### On the density, elastic constant C13, estimated Vickers hardness and transverse speed of sound of crystals of space group P3m1 that contain phosphorus

Calculations with MACE 0.3.16 at the MACE-MPA-0 level furnish the density, elastic constant C13, estimated Vickers hardness and transverse speed of sound of the 12 crystals of space group P3m1 that contain phosphorus collected in the following table.

```
crystal      density (g/cm³)  C13 (GPa)  estimated Vickers hardness (GPa)  transverse speed of sound (km/s)
Al3GaPN3               3.640         92                                11                              4.42
AlGa2PN2               4.488         66                                 9                              3.55
GaB2P3                 3.585         74                                 7                              3.59
GaAlP2                 3.145         45                                 7                              3.73
InB5Sb4P2              5.338         74                                 6                              2.81
Al3AsP2                2.804         55                                 6                              3.83
AlGa2AsP2              3.869         46                                 6                              3.22
AlGa5As5P              4.658         38                                 5                              2.73
Ga4In4As5P3            4.874         33                                 4                              2.35
In3AsP2                4.822         39                                 4                              2.30
In2SbP                 5.096         30                                 3                              1.97
In3SbAsP               5.167         31                                 3                              1.91
```

Taken as a whole, the table shows the estimated Vickers hardness increasing with the transverse speed of sound, albeit not in every case. Compare Al3AsP2 with AlGa2PN2. With 3.83 km/s against 3.55 km/s, Al3AsP2 has a higher transverse speed of sound, yet its estimated Vickers hardness of 6 GPa is lower than the 9 GPa of AlGa2PN2. Those crystals that contain indium, 5 in number, average 2.27 km/s in transverse speed of sound, whereas the rest average 3.58 km/s. The transverse speed of sound is highest for Al3GaPN3, with 4.42 km/s, and lowest for In3SbAsP, with 1.91 km/s.